For 7 crystals of three elements we give the bulk modulus, shear modulus and volume per atom. All values were computed with PET-OMat-S+D3(BJ) using UPET.

| crystal | structure | bulk modulus (GPa) | shear modulus (GPa) | volume per atom (Å³) |
|---|---|---|---|---|
| GaIn3Se4 | Cm | 28.1 | 15.04 | 28.102 |
| Sb4TeSe5 | Cm | 31.4 | 16.01 | 27.396 |
| ZnCdSe2 | R3m | 54.7 | 19.29 | 25.594 |
| Na2Se2S | Cmc2_1 | 27.4 | 12.88 | 22.753 |
| ZnSnN2 | F-43m | 130.8 | 61.71 | 13.707 |
| MgZnO2 | P3m1 | 125.5 | 44.16 | 12.009 |
| HfVO4 | P2_1 | 182.6 | 104.47 | 10.403 |

The bulk modulus and the shear modulus place the crystals in the same sequence throughout. The extremes of bulk modulus are HfVO4 with 182.6 GPa and Na2Se2S with 27.4 GPa. The 4 crystals that contain selenium have a mean bulk modulus of 35.4 GPa. The others average 146.3 GPa.